Results for crystals of space group Cm: mean nearest-neighbour distances

For 9 crystals of space group Cm, the mean nearest-neighbour distances were calculated with r2SCAN using VASP 6.6.1. The results are given in the table below. The mean atomic mass was not calculated but followed directly from the formula of each crystal.

```
crystal      mean nearest-neighbour distance (Å)  mean atomic mass (u)
Ge6SnPbTe8                                  2.84                   111
Nb2AsP                                      2.56                    73
HfSi5Ge6                                    2.41                    63
GaIn4BAs3P3                                 2.33                    71
ZrHf5CN5                                    2.25                    89
Ta2W3N5                                     2.19                    98
Ti3CrCN3                                    2.08                    31
Al4SbN3                                     1.97                    34
LuAlGa2O6                                   1.86                    44
```

On the whole, the mean nearest-neighbour distance and the mean atomic mass rose together: crystals whose mean nearest-neighbour distance was larger mostly also had a higher mean atomic mass. The trend was broken by HfSi5Ge6 and Ta2W3N5: although the mean nearest-neighbour distance was larger for HfSi5Ge6 (2.41 Å) than for Ta2W3N5 (2.19 Å), the mean atomic mass of HfSi5Ge6 was lower, at 63 u against 98 u. Among these crystals, the mean nearest-neighbour distance reached its maximum of 2.84 Å for Ge6SnPbTe8 and its minimum of 1.86 Å for LuAlGa2O6.